### Point defects in crystals that contain cadmium: calculated maximum atomic spin moment and gap between filled and empty levels

For 6 point defects in crystals that contain cadmium I computed maximum atomic spin moment and gap between filled and empty levels at the LDA level in CP2K. The table gives the values. For the structures, I used those obtained earlier by relaxation with r2SCAN.

| crystal | crystal structure | defect | max. spin moment of an atom (μB) | gap between filled and empty levels (eV) |
|---|---|---|---|---|
| MnCd3Te4 | Pmm2 | Sb-doped, cell of 32 atoms | 4.62 | 0.000 |
| CdSnO3 | R32 | Ag-doped, cell of 30 atoms | 0.36 | 0.000 |
| CdS2 | Pa-3 | Br-doped, cell of 24 atoms | 0.63 | 0.029 |
| Zn4CdTe4Se | Imm2 | Sb-doped, cell of 50 atoms | 0.62 | 0.045 |
| CdTe | wurtzite | Cd-on-Te antisite, cell of 36 atoms | 0.00 | 0.046 |
| MgZnCdO3 | Cm | 25% Ag | 0.31 | 0.059 |

Crystals with a larger maximum atomic spin moment mostly have a smaller gap between filled and empty levels. An exception is Br-doped CdS2: its maximum atomic spin moment (0.63 μB) is larger than that of Ag-doped CdSnO3 (0.36 μB), yet its gap between filled and empty levels (0.029 eV) is larger than that of Ag-doped CdSnO3 (0.000 eV).